## Calculated net spin moment per atom and degree of spin polarisation near the Fermi level for crystals of two elements

For 20 crystals of two elements, we calculated the net spin moment per atom and degree of spin polarisation near the Fermi level with LDA, using GPAW. The results are collected in the following table. The atomic positions and cell shapes were relaxed with PBEsol first. Unlike the other columns, the mean atomic mass is simply worked out from the formula.

```
crystal   structure  net moment per atom (μB)  mean atomic mass (u)  degree of spin polarisation (%)
CoPd           R-3m                     1.058                  82.7                               73
NiPd          P-3m1                     0.476                  82.6                               72
MnTe       wurtzite                     2.450                  91.3                               71
Co3Pd          Imm2                     1.349                  70.8                               68
Co5Pd2         C2/m                     1.279                  72.5                               67
CoCu           P2/m                     0.751                  61.2                               64
Fe2Pb      P6_3/mmc                     1.470                 106.3                               61
CrGe       P6_3/mmc                     0.967                  62.3                               58
Co3Pt    Cu3Au type                     1.335                  93.0                               56
MnBe3    Cu3Au type                     0.202                  20.5                               55
NiAu           C2/m                     0.150                 127.8                               53
CePt           Cmcm                     0.200                 167.6                               48
AlCo           P3m1                     0.520                  43.0                               38
FePd3          Pmmm                     0.963                  93.8                               36
Mn2Sn      P6_3/mmc                     1.772                  76.2                               32
Fe3Ni    Cu3Au type                     1.321                  56.6                               31
FeCo3          Pmmm                     1.680                  58.2                               26
MnPd5          Cmmm                     0.771                  97.8                               21
CrS       NiAs type                     1.050                  42.0                                3
Fe7W          Im-3m                     1.671                  71.8                                1
```

In this table, the net spin moment per atom and the mean atomic mass show no clear relation. Although MnBe3 and CePt are close in net spin moment per atom, at 0.202 μB and 0.200 μB, their mean atomic mass is quite different (20.5 u and 167.6 u).